**Results for crystals of space group C2/m: mean nearest-neighbour distance, maximum zone-centre phonon frequency without LO shift and transverse speed of sound**

The table below lists the mean nearest-neighbour distance, maximum zone-centre phonon frequency without LO shift and transverse speed of sound of 12 crystals of space group C2/m, all calculated with PET-OMat-S in UPET.

```
crystal        mean nearest-neighbour distance (Å)  max. phonon at Γ, no LO shift (cm⁻¹)  transverse speed of sound (km/s)
Li4NiPdAs4                                    2.55                                 337.1                              2.14
SrScGa8                                       2.65                                 236.7                              1.91
Ni3Ag2Sn2                                     2.58                                 230.8                              1.48
Fe3Ni2Pt                                      2.53                                 259.9                              2.57
Ni3P2Cl2                                      2.29                                 370.4                              2.53
Ti3WO8                                        1.98                                 706.7                              3.84
Hf2Ti5N7                                      2.15                                 630.2                              4.20
FePd3                                         2.65                                 240.6                              2.56
TaW2Si6                                       2.64                                 407.3                              4.00
Al5Cu3Ag2                                     2.51                                 329.9                              2.60
Ni2PbAs2H2O10                                 1.62                                3422.3                              2.56
Fe2Co5                                        2.47                                 275.3                              2.69
```

At the upper end of the maximum zone-centre phonon frequency without LO shift range is Ni2PbAs2H2O10, with 3422.3 cm⁻¹. At the lower end is Ni3Ag2Sn2, with 230.8 cm⁻¹. On the whole, maximum zone-centre phonon frequency without LO shift and mean nearest-neighbour distance move in opposite directions here: a higher maximum zone-centre phonon frequency without LO shift usually comes with a smaller mean nearest-neighbour distance. One exception is TaW2Si6. Its maximum zone-centre phonon frequency without LO shift is higher than that of Fe2Co5 (407.3 cm⁻¹ against 275.3 cm⁻¹), yet its mean nearest-neighbour distance is larger (2.64 Å against 2.47 Å). FePd3 and Ni3Ag2Sn2 also go against the tendency: FePd3 has the higher maximum zone-centre phonon frequency without LO shift of the two (240.6 cm⁻¹ against 230.8 cm⁻¹), yet its mean nearest-neighbour distance is larger (2.65 Å against 2.58 Å).